# Table of mean nearest-neighbour distance, density and band gap for crystals of space group P-43m that contain phosphorus

Using PBEsol as implemented in VASP 6.6.1, the mean nearest-neighbour distance, density and band gap of 7 crystals of space group P-43m that contain phosphorus were calculated. The results are shown below.

| crystal | mean nearest-neighbour distance (Å) | density (g/cm³) | band gap (eV) |
|---|---|---|---|
| VHgPb3P4 | 2.5475 | 6.894 | 0.00 |
| Sn3P4 | 2.5440 | 4.706 | 0.61 |
| La3BePS4 | 2.4483 | 4.335 | 1.53 |
| La4MgP4O | 2.4000 | 5.019 | 0.15 |
| Mg3Cu3P4 | 2.3975 | 3.680 | 0.00 |
| Y4ZnP4O | 2.2676 | 4.664 | 0.00 |
| Li4Zn4P3N | 2.2445 | 3.932 | 0.27 |

Of all entries, Li4Zn4P3N has the smallest mean nearest-neighbour distance at 2.2445 Å, and VHgPb3P4 the largest at 2.5475 Å. In general, the density tends to be higher where the mean nearest-neighbour distance is larger, though not in every case.

Not every pair follows the pattern. For Sn3P4 and La4MgP4O, the mean nearest-neighbour distances are 2.5440 Å and 2.4000 Å, so Sn3P4 has the larger mean nearest-neighbour distance, yet the densities are 4.706 g/cm³ and 5.019 g/cm³, and the density of Sn3P4 is the lower one. With mean nearest-neighbour distances of 2.4000 Å and 2.3975 Å, La4MgP4O and Mg3Cu3P4 are almost alike in this respect, yet their densities of 5.019 g/cm³ and 3.680 g/cm³ are clearly apart.

The band gaps given by PBEsol are as a rule smaller than measured band gaps.